### Table: degree of spin polarisation near the Fermi level and maximum atomic spin moment, crystals that contain terbium

Calculated degree of spin polarisation near the Fermi level and maximum atomic spin moment for 6 crystals that contain terbium (PBE, VASP). The mean atomic mass needs no calculation beyond the formula.

| crystal | mean atomic mass (u) | degree of spin polarisation (%) | max. spin moment of an atom (μB) |
|---|---|---|---|
| TbS (rock salt) | 95.50 | 89.0 | 5.526 |
| TbTe (rock salt) | 143.26 | 87.4 | 5.460 |
| TbInAu2 (Heusler) | 166.92 | 70.7 | 5.695 |
| TbNi4Si (Cmmm) | 70.30 | 56.8 | 5.796 |
| TbY2ClO4 (P4/mmm) | 54.52 | 94.8 | 5.839 |
| Tb3Al (Cu3Au type) | 125.94 | 72.3 | 5.741 |

Of all entries, TbY2ClO4 shows the largest maximum atomic spin moment (5.839 μB) and TbTe the smallest (5.460 μB). Most crystals with a larger maximum atomic spin moment have a lower mean atomic mass, but the trend is not strict. Against the trend, TbInAu2 has a mean atomic mass of 166.92 u, higher than the 95.50 u of TbS, even though its maximum atomic spin moment of 5.695 μB is larger than the 5.526 μB of TbS.